Results for single layers, electron affinity, ionisation energy and band gap

Below are 8 single layers with their electron affinity, ionisation energy and band gap. The values were calculated with HSE06, using VASP. These values rest on structures relaxed with LDA.

| crystal | electron affinity (eV) | ionisation energy (eV) | band gap (eV) |
|---|---|---|---|
| TaVGeS6 | 5.329 | 5.75 | 0.4 |
| ZrHfSeS3 | 5.039 | 6.43 | 1.4 |
| ZrSe2 | 4.941 | 5.95 | 1.0 |
| Sb2Se3 | 4.633 | 5.53 | 0.9 |
| WMoTe4 | 3.384 | 5.11 | 1.7 |
| SnSe | 3.359 | 4.86 | 1.5 |
| GeSe | 3.146 | 4.35 | 1.2 |
| PbS | 2.375 | 4.68 | 2.3 |

The band gap ranges from 0.4 eV for TaVGeS6 to 2.3 eV for PbS. Crystals with a larger electron affinity mostly have a smaller band gap, though not without exceptions. ZrHfSeS3 and Sb2Se3 go against this. The electron affinity of ZrHfSeS3 is larger (5.039 eV against 4.633 eV), but its band gap is larger (1.4 eV against 0.9 eV).